## Density of states near the Fermi level, net spin moment per atom and degree of spin polarisation near the Fermi level across crystals that contain manganese

This table brings together 12 crystals that contain manganese and reports their density of states near the Fermi level, net spin moment per atom and degree of spin polarisation near the Fermi level, which we compute with revTPSS in VASP 6.6.1. A prior relaxation with PBEsol supplies the crystal structures for these calculations.

| crystal | DOS within 0.2 eV of the Fermi level (states/eV per atom) | net moment per atom (μB) | degree of spin polarisation (%) |
|---|---|---|---|
| MnFePd3Pt3 (P2/m) | 0.75 | 1.10 | 2.3 |
| MnBi (NiAs type) | 0.44 | 1.74 | 4.4 |
| Mn4HgPb (P-6m2) | 0.81 | 0.04 | 13.1 |
| MnGa2PbO6 (P-6m2) | 0.12 | 0.40 | 23.1 |
| MnAs (NiAs type) | 0.63 | 1.36 | 24.6 |
| MnFe3NiPt3 (P2/m) | 0.63 | 1.76 | 30.4 |
| Mn2Sb (P4/nmm) | 0.82 | 1.77 | 36.8 |
| MnCo2Pd2 (R3m) | 0.85 | 1.55 | 48.1 |
| MnFe (Cmme) | 1.30 | 1.50 | 53.1 |
| Mn3Co3Sn2 (P-4m2) | 0.88 | 1.57 | 70.2 |
| Mn5Co4Pd (P4/mmm) | 0.66 | 2.12 | 77.3 |
| Mn3Fe2Pt (P-3m1) | 0.70 | 1.84 | 78.7 |

At the top of the range in degree of spin polarisation near the Fermi level stands Mn3Fe2Pt with 78.7 %. At the bottom stands MnFePd3Pt3 with 2.3 %. The degree of spin polarisation near the Fermi level and the net spin moment per atom mostly rise together in this table.

MnAs and MnBi run against this trend: MnAs has the higher degree of spin polarisation near the Fermi level (24.6 % against 4.4 %), yet its net spin moment per atom is smaller, 1.36 μB against 1.74 μB. Another pair runs against the tendency. Although MnFe shows the higher degree of spin polarisation near the Fermi level (53.1 %, compared with 30.4 % for MnFe3NiPt3), its net spin moment per atom of 1.50 μB is smaller than that of MnFe3NiPt3 (1.76 μB). Averaged over the 3 crystals that contain cobalt, the degree of spin polarisation near the Fermi level comes to 65.2 %, compared with 29.6 % for the rest.